Calculations with PBEsol in SIESTA gave the lattice parameter b and volume per atom of 12 crystals of space group Pm that contain nitrogen, which are listed in the table.

| crystal | b (Å) | volume per atom (Å³) |
|---|---|---|
| BaPbC2S2N2Cl2 | 4.46 | 21.36 |
| AlIn2P2N | 3.83 | 19.95 |
| MgIn2SnN4 | 3.50 | 15.11 |
| Hf5GeN8 | 3.48 | 15.16 |
| Al2GaInN4 | 3.23 | 11.95 |
| Si2GeSn3N8 | 3.19 | 13.48 |
| Hf4Ti2C3N3 | 3.17 | 11.17 |
| Si3Pb3N8 | 3.17 | 13.83 |
| SiGe5N8 | 3.07 | 12.27 |
| ZrSi4GeN8 | 3.02 | 11.90 |
| Ta4Nb2CN5 | 2.90 | 11.36 |
| Ta4NbWCN5 | 2.89 | 11.25 |

The largest volume per atom in the table belonged to BaPbC2S2N2Cl2 (21.36 Å³), the smallest to Hf4Ti2C3N3 (11.17 Å³). Crystals with a larger lattice parameter b mostly had a larger volume per atom as well. Al2GaInN4 (lattice parameter b 3.23 Å, volume per atom 11.95 Å³) and Si3Pb3N8 (lattice parameter b 3.17 Å, volume per atom 13.83 Å³) did not fit: the crystal with the larger lattice parameter b had the smaller volume per atom.

These calculations did not show whether all of these crystals can be made, and some exist only on paper.